The following table gives calculated values of mean nearest-neighbour distance, maximum zone-centre phonon frequency without LO shift and minimum optical phonon frequency for 12 crystals that contain silicon. The calculations were carried out in CP2K at the LDA level.

```
crystal          mean nearest-neighbour distance (Å)  max. phonon at Γ, no LO shift (cm⁻¹)  min. optical phonon at Γ (cm⁻¹)
Si3Sn2C (P3m1)                                2.1903                                 721.5                            56.55
SiGeSn2 (P-4m2)                               2.5761                                 349.3                            62.04
Si2Ge3Sn (Imm2)                               2.4021                                 406.0                            70.08
ZrSiGe2 (P3m1)                                2.4496                                 348.4                           −28.67
Si7Ge (I-42m)                                 2.3372                                 511.4                           127.49
Si4GeSn3 (Cm)                                 2.4635                                 419.4                            33.49
Si2Ge (Imm2)                                  2.3456                                 489.5                           104.05
Si6GeSn (R3m)                                 2.3793                                 485.9                            88.71
TiNiSi2 (Pmmn)                                2.3422                                 448.7                           133.55
Si5Pb (P3m1)                                  2.3686                                 487.7                            58.28
NiSi (Pmmn)                                   2.2969                                 430.3                           179.81
SiGeS4 (P-4m2)                                2.1778                                 631.7                            48.94
```

The maximum zone-centre phonon frequency without LO shift and the mean nearest-neighbour distance broadly move in opposite directions, so that crystals whose maximum zone-centre phonon frequency without LO shift is higher usually have a smaller mean nearest-neighbour distance. One pair that departs from this trend is Si2Ge and NiSi. Although the maximum zone-centre phonon frequency without LO shift of Si2Ge is higher (489.5 cm⁻¹ compared with 430.3 cm⁻¹), its mean nearest-neighbour distance of 2.3456 Å is larger than the 2.2969 Å found for NiSi. In the table of phonon frequencies that follows, a negative entry stands for an imaginary frequency. Where such a value occurs, the structure is not stable in the form in which it was computed.